**Calculated bulk modulus and volume per atom of crystals with the zinc-blende structure**

Calculations with r2SCAN+D4 in the unnamed plane-wave code were carried out for 9 crystals with the zinc-blende structure. The table gives the resulting bulk modulus and volume per atom.

| crystal | bulk modulus (GPa) | volume per atom (Å³) |
|---|---|---|
| AgBr | 34 | 30.0 |
| CdTe | 42 | 34.8 |
| CuBr | 52 | 22.3 |
| CdSe | 53 | 28.5 |
| InAs | 59 | 28.2 |
| CdS | 62 | 25.1 |
| GaAs | 75 | 22.5 |
| AlAs | 78 | 22.7 |
| BAs | 144 | 13.5 |

On the whole, the bulk modulus is lower where the volume per atom is larger, though the tendency is not strict. Comparing CdS with CuBr gives a counterexample. The volume per atom is larger for CdS (25.1 Å³ against 22.3 Å³), while the bulk modulus is higher (62 GPa against 52 GPa). Along BAs 13.5 Å³, AlAs 22.7 Å³, GaAs 22.5 Å³, InAs 28.2 Å³, where a single element moves down its group, the volume per atom rises at some steps and falls at others.